Minimum direct gaps of crystals that contain oxygen

For 11 crystals that contain oxygen we compute the minimum direct gaps with r2SCAN, using Quantum ESPRESSO 7.5, and collect the results in the table below. All structures enter these calculations after a prior relaxation with PBEsol. The mean atomic mass does not come from the calculations. It follows directly from the formula.

```
crystal            minimum direct gap (eV)  mean atomic mass (u)
BeO (rock salt)                      9.627                 12.51
ScAlO3 (R32)                         5.207                 23.99
RbAlO2 (Fd-3m)                       4.038                 36.11
BaSrZr2O6 (Fm-3m)                    3.892                 50.34
CaO2 (I4/mmm)                        3.628                 24.03
MgZnO2 (P4/mmm)                      3.582                 30.42
RbNbO3 (Amm2)                        3.426                 45.27
La5AlO9 (P3m1)                       3.366                 57.70
ScNbO4 (P2_1)                        3.164                 33.64
SrZnO2 (Pnma)                        2.778                 46.25
CsCuO2 (Cmcm)                        1.420                 57.11
```

On the whole, the mean atomic mass falls as the minimum direct gap rises, although the trend admits exceptions. One exception concerns BaSrZr2O6 and ScNbO4: BaSrZr2O6 has the larger minimum direct gap, 3.892 eV compared with 3.164 eV, but its mean atomic mass, 50.34 u, is higher than the 33.64 u of ScNbO4. A comparison of RbAlO2 with CaO2 gives one more exception. The minimum direct gap is larger for RbAlO2 (4.038 eV) than for CaO2 (3.628 eV), but the mean atomic mass is higher for RbAlO2 (36.11 u) than for CaO2 (24.03 u). BeO shows the largest minimum direct gap in the table (9.627 eV), while CsCuO2 shows the smallest (1.420 eV).